For 15 crystals of space group P-43m that contain tellurium, the band gap, lattice parameter a and density given below were obtained from r2SCAN calculations carried out in VASP. Unlike the other columns, the mean atomic mass is determined by the formula alone and was not calculated.

| crystal | band gap (eV) | mean atomic mass (u) | a (Å) | density (g/cm³) |
|---|---|---|---|---|
| Hg4Te3Se | 0.000 | 158.0 | 6.48 | 7.700 |
| CdHg3Te4 | 0.000 | 153.1 | 6.57 | 7.156 |
| MgHg3Te4 | 0.336 | 142.1 | 6.55 | 6.724 |
| Cd3HgTe4 | 0.677 | 131.0 | 6.56 | 6.159 |
| VCu3Te4 | 0.751 | 94.0 | 5.91 | 6.051 |
| Zn3PbTe4 | 0.209 | 114.2 | 6.42 | 5.743 |
| Zn3CdTe4 | 1.540 | 102.4 | 6.22 | 5.639 |
| Cd4Te3Se | 1.013 | 113.9 | 6.45 | 5.631 |
| Zn4Te3Se | 1.574 | 90.4 | 6.00 | 5.549 |
| Zn4TeSe3 | 1.575 | 78.3 | 5.78 | 5.383 |
| MgZn3Te4 | 1.891 | 91.4 | 6.20 | 5.087 |
| Mn3ZnTe4 | 0.495 | 92.6 | 6.31 | 4.900 |
| Be4Te3Se | 2.365 | 62.2 | 5.54 | 4.855 |
| CdSn3Te4 | 0.000 | 122.4 | 7.02 | 4.696 |
| Mg3BeTe4 | 2.944 | 74.0 | 6.26 | 4.003 |

A higher density is, for most entries, accompanied by a higher mean atomic mass. This does not apply to every pair. Zn4Te3Se has a higher density than CdSn3Te4 (5.549 g/cm³ and 4.696 g/cm³) and nevertheless a lower mean atomic mass (90.4 u and 122.4 u). That CdSn3Te4 is less dense than Zn4Te3Se while having heavier atoms is explained by the greater room its atoms occupy, with a volume per atom of 43.274 Å³ against 27.057 Å³. Density is mean atomic mass divided by volume per atom, so this is the whole explanation. With 7.700 g/cm³, Hg4Te3Se has the highest density of all entries, whereas the density of Mg3BeTe4, 4.003 g/cm³, is the lowest.